## Maximum shift of a host atom and outward shift of the neighbours of point defects in crystals that contain zinc

Calculations with SevenNet-0 in SevenNet 0.13.0 provide the maximum shift of a host atom and outward shift of the neighbours of the 12 point defects in crystals that contain zinc shown in the table below.

| crystal | crystal structure | defect | max. shift of a host atom (Å) | mean outward shift of neighbours (Å) |
|---|---|---|---|---|
| MgZnCdO3 | Cmc2_1 | O vacancy (next to 1 Cd, 1 Mg and 2 Zn), cell of 23 atoms | 0.798 | −0.03 |
| ZnHgSeS | R3m | S vacancy, cell of 27 atoms | 0.705 | −0.36 |
| MgZnCd2O4 | Amm2 | Mg vacancy, cell of 31 atoms | 0.370 | 0.31 |
| ZnGeN2 | R3m | N vacancy (next to 1 Ge and 3 Zn), cell of 27 atoms | 0.314 | 0.02 |
| MgZnW2O8 | P2 | W vacancy (site 2 of 2), cell of 23 atoms | 0.314 | 0.17 |
| HfZn2GeO6 | R3 | Zn vacancy (site 2 of 2), cell of 39 atoms | 0.284 | 0.13 |
| MgZn3F8 | Immm | Zn vacancy (site 1 of 2), cell of 35 atoms | 0.208 | 0.16 |
| TiZnO3 | R-3 | Zn vacancy, cell of 39 atoms | 0.139 | 0.11 |
| ZnCdSn2O6 | R3 | Sn-on-Cd antisite, cell of 40 atoms | 0.137 | −0.11 |
| Li2ZnSeO | P4/mmm | O vacancy, cell of 39 atoms | 0.116 | 0.10 |
| Mg3ZnO4 | R-3m | Zn vacancy, cell of 31 atoms | 0.095 | 0.08 |
| Mg5Zn3O8 | C2/m | Mg-on-Zn antisite (site 1 of 2), cell of 32 atoms | 0.033 | −0.03 |

At the extremes of the table are the O vacancy in MgZnCdO3, whose maximum shift of a host atom of 0.798 Å is the largest maximum shift of a host atom listed, and the Mg-on-Zn antisite in Mg5Zn3O8, whose maximum shift of a host atom of 0.033 Å is the smallest maximum shift of a host atom. Within this set of crystals, the outward shift of the neighbours does not appear to depend on the maximum shift of a host atom in any systematic way.